We calculated the formation energy and mean nearest-neighbour distance of 12 crystals of four elements with PBEsol, using Quantum ESPRESSO 7.5, and the results are collected in the table. The mean atomic mass is not a calculated result. It follows directly from the formula.

| crystal | structure | formation energy (eV/atom) | mean nearest-neighbour distance (Å) | mean atomic mass (u) |
|---|---|---|---|---|
| TaNbW2Mo2 | Amm2 | -0.0751 | 2.7125 | 139 |
| V2W2B3C | Cm | -0.4748 | 2.0170 | 64 |
| Li2NbAgO4 | P-6m2 | -1.6185 | 1.9926 | 35 |
| Zr3Nb2WN6 | Cmmm | -1.3675 | 2.2133 | 61 |
| ZrHf4TiN4 | Pm | -1.6128 | 2.2107 | 91 |
| Y4MgZnSe8 | F-43m | -1.5936 | 2.6128 | 77 |
| Nb2InCoS2 | Pm | -0.5661 | 2.3195 | 71 |
| Sr2TiNbO6 | I4/m | -3.1352 | 2.1082 | 41 |
| La3YSc4O12 | Im-3m | -3.3722 | 2.1704 | 44 |
| Zr2HfAl3Ni3 | Amm2 | -0.6573 | 2.5509 | 69 |
| Ca2WMoO8 | I-4 | -2.6532 | 1.8938 | 41 |
| ZrTiTaSi6 | P2 | -0.6225 | 2.5797 | 54 |

The mean atomic mass and the mean nearest-neighbour distance tend to move together. A higher mean atomic mass usually comes with a larger mean nearest-neighbour distance, but not in every case. One exception is ZrHf4TiN4 compared with ZrTiTaSi6. Although the mean atomic mass of ZrHf4TiN4 is higher, at 91 u against 54 u, its mean nearest-neighbour distance of 2.2107 Å is smaller than the 2.5797 Å of ZrTiTaSi6. The largest mean nearest-neighbour distance in the table belongs to TaNbW2Mo2, at 2.7125 Å, and the smallest to Ca2WMoO8, at 1.8938 Å.